## Sheets that contain sulfur: layer spacing, energy above the bulk, mean nearest-neighbour distance and band gap

This table holds calculated layer spacing, energy above the bulk, mean nearest-neighbour distance and band gap for 9 sheets that contain sulfur. The method was rev-vdW-DF2, and the program was Quantum ESPRESSO 7.5.

| crystal | form | layer spacing (Å) | energy above the bulk (J/m²) | mean nearest-neighbour distance (Å) | band gap (eV) |
|---|---|---|---|---|---|
| Bi2S3 | 2 layers | 9.29 | 0.30 | 2.790 | 0.7 |
| ZrHf2Se5S | 2 layers | 6.16 | 0.32 | 2.632 | 0.5 |
| ZrHfSe3S | 3 layers | 6.14 | 0.33 | 2.618 | 0.4 |
| NiPtS2 | 2 layers | 6.14 | 0.60 | 2.247 | 0.0 |
| NbS2 | 2 layers | 6.05 | 0.42 | 2.479 | 0.0 |
| ZrSn3S8 | 2 layers | 5.90 | 0.30 | 2.580 | 0.6 |
| Zr2Hf3S10 | 2 layers | 5.86 | 0.33 | 2.552 | 1.1 |
| ZrHfS4 | 2 layers | 5.84 | 0.34 | 2.552 | 1.0 |
| VS2 | 4 layers | 5.77 | 0.46 | 2.343 | 0.0 |

In most cases, where the mean nearest-neighbour distance is larger, the energy above the bulk is lower. Not all pairs follow the trend. ZrHf2Se5S has a larger mean nearest-neighbour distance than ZrSn3S8 (2.632 Å vs. 2.580 Å). Its energy above the bulk is higher, though: 0.32 J/m² vs. 0.30 J/m². Group 1: the 5 crystals that contain zirconium, mean energy above the bulk 0.32 J/m². Group 2: all others, mean energy above the bulk 0.45 J/m².